### Computed density of states near the Fermi level and work function: films with (100) faces

This table holds calculated density of states near the Fermi level and work function of 12 films with (100) faces. Method: RPBE, program: SIESTA 5.4.2. Structures had been relaxed with PBEsol before these calculations.

\begin{tabular}{lrrrr}
\hline
crystal & crystal structure & film & DOS within 0.2 eV of the Fermi level (states/eV per atom) & work function (eV) \\
\hline
WSnO4(100) & Cmmm & 13.6 Å & 0.27 & 5.84 \\
VO2(100) & rutile & 4.5 Å & 0.38 & 5.22 \\
InSb(100) & – & 12 Å, Sb at the surface & 0.40 & 4.02 \\
NiSi(100) & Pnma & 10.2 Å & 0.43 & 4.61 \\
PtGe2(100) & Pnnm & 11.6 Å & 0.48 & 4.51 \\
MgCuS2(100) & C2/m & 10.0 Å & 0.48 & 5.07 \\
W2MoSi6(100) & C2/m & 7.8 Å & 0.51 & 4.33 \\
CoAuSiGe(100) & Pmn2\_1 & 7.1 Å & 0.52 & 4.37 \\
TiPtSi2(100) & Pmn2\_1 & 6.0 Å & 0.61 & 4.30 \\
CoW2B2(100) & Immm & 4.7 Å & 0.83 & 4.21 \\
Mn2Sb(100) & P4/nmm & 7.7 Å & 0.90 & 3.93 \\
NbMo2(100) & Fmmm & 4.8 Å & 1.44 & 3.15 \\
\hline
\end{tabular}

Work function ranges from 3.15 eV for NbMo2(100) to 5.84 eV for WSnO4(100). Where the density of states near the Fermi level is higher, the work function is usually smaller. CoAuSiGe(100) does not fit this trend. Its density of states near the Fermi level is higher than that of InSb(100) (0.52 states/eV per atom against 0.40 states/eV per atom), yet its work function is larger (4.37 eV against 4.02 eV).